Crystals of space group Fmmm that contain tungsten: minimum optical phonon frequency, volume per atom, bulk modulus and formation energy

Values of minimum optical phonon frequency, volume per atom, bulk modulus and formation energy are given for 8 crystals of space group Fmmm that contain tungsten. All were obtained from MACE-MPA-0 calculations performed with MACE.

```json
[
  {"crystal": "W2MoSi6", "min. optical phonon at Γ (cm⁻¹)": 118.1, "volume per atom (Å³)": 13.53, "bulk modulus (GPa)": 288.10, "formation energy (eV/atom)": -0.41},
  {"crystal": "NbW4", "min. optical phonon at Γ (cm⁻¹)": 71.4, "volume per atom (Å³)": 16.42, "bulk modulus (GPa)": 329.23, "formation energy (eV/atom)": -0.04},
  {"crystal": "HfCoW", "min. optical phonon at Γ (cm⁻¹)": 43.7, "volume per atom (Å³)": 15.74, "bulk modulus (GPa)": 170.43, "formation energy (eV/atom)": -0.13},
  {"crystal": "AlW2", "min. optical phonon at Γ (cm⁻¹)": 59.5, "volume per atom (Å³)": 15.45, "bulk modulus (GPa)": 234.68, "formation energy (eV/atom)": 0.02},
  {"crystal": "Ta2Al9W", "min. optical phonon at Γ (cm⁻¹)": 70.8, "volume per atom (Å³)": 14.96, "bulk modulus (GPa)": 161.47, "formation energy (eV/atom)": -0.28},
  {"crystal": "Hf2W", "min. optical phonon at Γ (cm⁻¹)": 41.0, "volume per atom (Å³)": 19.76, "bulk modulus (GPa)": 140.40, "formation energy (eV/atom)": 0.15},
  {"crystal": "Nb2W3", "min. optical phonon at Γ (cm⁻¹)": 62.4, "volume per atom (Å³)": 16.84, "bulk modulus (GPa)": 293.91, "formation energy (eV/atom)": -0.05},
  {"crystal": "AgW2", "min. optical phonon at Γ (cm⁻¹)": 33.8, "volume per atom (Å³)": 16.43, "bulk modulus (GPa)": 154.78, "formation energy (eV/atom)": 0.43}
]
```

The formation energy tends to fall as the minimum optical phonon frequency rises across the table. NbW4 departs from this tendency: its minimum optical phonon frequency is higher than that of HfCoW (71.4 cm⁻¹ against 43.7 cm⁻¹), yet its formation energy is higher (-0.04 eV/atom against -0.13 eV/atom). The highest and lowest values of the minimum optical phonon frequency are those of W2MoSi6 (118.1 cm⁻¹) and AgW2 (33.8 cm⁻¹).